Crystals of three elements: formation energy, density and mean nearest-neighbour distance

We calculate the formation energy, density and mean nearest-neighbour distance of 13 crystals of three elements with LDA, running CP2K, and collect the results in this table. The calculations do not produce the mean atomic mass. We compute it from the formula.

```json
[
  {"crystal": "Sc6GaN7", "structure": "R-3m", "formation energy (eV/atom)": -2.108, "density (g/cm³)": 4.875, "mean nearest-neighbour distance (Å)": 2.195, "mean atomic mass (u)": 31},
  {"crystal": "Si3SnC4", "structure": "P-43m", "formation energy (eV/atom)": 0.099, "density (g/cm³)": 4.644, "mean nearest-neighbour distance (Å)": 1.920, "mean atomic mass (u)": 31},
  {"crystal": "SnSiO4", "structure": "Pmn2_1", "formation energy (eV/atom)": -2.327, "density (g/cm³)": 6.066, "mean nearest-neighbour distance (Å)": 1.841, "mean atomic mass (u)": 35},
  {"crystal": "Al3InP4", "structure": "P-43m", "formation energy (eV/atom)": -0.526, "density (g/cm³)": 3.145, "mean nearest-neighbour distance (Å)": 2.377, "mean atomic mass (u)": 40},
  {"crystal": "YScN2", "structure": "C2/m", "formation energy (eV/atom)": -2.231, "density (g/cm³)": 5.410, "mean nearest-neighbour distance (Å)": 2.270, "mean atomic mass (u)": 40},
  {"crystal": "ZnGeN2", "structure": "P-6m2", "formation energy (eV/atom)": 0.406, "density (g/cm³)": 5.604, "mean nearest-neighbour distance (Å)": 1.849, "mean atomic mass (u)": 42},
  {"crystal": "ScInO3", "structure": "Cm", "formation energy (eV/atom)": -2.781, "density (g/cm³)": 5.633, "mean nearest-neighbour distance (Å)": 2.040, "mean atomic mass (u)": 42},
  {"crystal": "ZrSnS4", "structure": "C2/m", "formation energy (eV/atom)": -1.054, "density (g/cm³)": 4.380, "mean nearest-neighbour distance (Å)": 2.533, "mean atomic mass (u)": 56},
  {"crystal": "Zn6As3P", "structure": "R-3m", "formation energy (eV/atom)": 0.067, "density (g/cm³)": 5.706, "mean nearest-neighbour distance (Å)": 2.442, "mean atomic mass (u)": 65},
  {"crystal": "Cd5PbSe6", "structure": "P-3m1", "formation energy (eV/atom)": -0.465, "density (g/cm³)": 7.591, "mean nearest-neighbour distance (Å)": 2.806, "mean atomic mass (u)": 104},
  {"crystal": "Sn2TeSe", "structure": "C2/m", "formation energy (eV/atom)": -0.302, "density (g/cm³)": 6.586, "mean nearest-neighbour distance (Å)": 2.999, "mean atomic mass (u)": 111},
  {"crystal": "Sb4Te5Se", "structure": "R-3m", "formation energy (eV/atom)": -0.147, "density (g/cm³)": 6.577, "mean nearest-neighbour distance (Å)": 3.001, "mean atomic mass (u)": 120},
  {"crystal": "NaYBi6", "structure": "P4/mmm", "formation energy (eV/atom)": -0.286, "density (g/cm³)": 9.946, "mean nearest-neighbour distance (Å)": 3.381, "mean atomic mass (u)": 171}
]
```

At 3.381 Å, the mean nearest-neighbour distance of NaYBi6 is the largest in the table. SnSiO4 sits at the other end with 1.841 Å. A higher mean atomic mass generally goes with a larger mean nearest-neighbour distance in this table. The tendency does not hold for ZnGeN2 and Sc6GaN7. Although ZnGeN2 has a higher mean atomic mass (42 u, against 31 u for Sc6GaN7), its mean nearest-neighbour distance of 1.849 Å is smaller than the 2.195 Å of Sc6GaN7. ScInO3 and Al3InP4 give another counterexample. Compared with Al3InP4, ScInO3 shows a higher mean atomic mass (42 u versus 40 u) together with a smaller mean nearest-neighbour distance (2.040 Å versus 2.377 Å).